### Density and volume per atom of crystals of space group Fmmm

For 10 crystals of space group Fmmm, the density and volume per atom were computed at the PET-OMat-S level with UPET 0.3.1. The table gives the results.

\begin{tabular}{lrr}
\hline
crystal & density (g/cm³) & volume per atom (Å³) \\
\hline
Al2TeS & 3.47 & 25.53 \\
Ta2W & 17.29 & 17.47 \\
NbMo2 & 9.52 & 16.55 \\
LaNi2Si2 & 6.35 & 16.34 \\
Nd2PtO4 & 8.69 & 14.94 \\
FeMo2 & 9.54 & 14.37 \\
VFe4 & 7.82 & 11.65 \\
Fe5Co2 & 8.24 & 11.44 \\
Mn2Fe3Ni7 & 8.39 & 11.35 \\
MnFe4 & 8.19 & 11.28 \\
\hline
\end{tabular}

The volume per atom is largest for Al2TeS at 25.53 Å³ and smallest for MnFe4 at 11.28 Å³. Across the table, the volume per atom and the density vary without a clear connection. Density follows directly from two quantities: mean atomic mass and volume per atom. Their ratio, in u per Å³, times 1.6605 is the density in g/cm³.